Here we give the electron affinity, band gap and ionisation energy for 7 films with (11-20) faces. These are calculated values, obtained with revPBE in PySCF. The crystal structures used here had been relaxed beforehand with PBE.

\begin{tabular}{lrrrrr}
\hline
crystal & crystal structure & film & electron affinity (eV) & band gap (eV) & ionisation energy (eV) \\
\hline
Cd3SeS2(11-20) & P3m1 & 4.3 Å & 3.59 & 2.2 & 5.83 \\
GaInAsN(11-20) & P3m1 & 3.8 Å & 3.50 & 1.8 & 5.25 \\
B2SbP(11-20) & P3m1 & 8.7 Å & 4.32 & 0.4 & 4.77 \\
B2PN(11-20) & R3m & 5.8 Å & 4.14 & 1.2 & 5.38 \\
HgZnTe2(11-20) & R3m & 9.1 Å & 3.81 & 1.3 & 5.07 \\
Al2GaSb2As(11-20) & P3m1 & 6.4 Å & 4.62 & 0.2 & 4.84 \\
AlInAsP(11-20) & P3m1 & 10.3 Å & 3.81 & 1.3 & 5.12 \\
\hline
\end{tabular}

There is a general trend for the band gap to fall as the electron affinity rises, although it does not hold for every crystal. The rule does not hold for every pair. Although Cd3SeS2(11-20) has the larger electron affinity (3.59 eV, compared with 3.50 eV for GaInAsN(11-20)), its band gap of 2.2 eV is larger than the 1.8 eV of GaInAsN(11-20).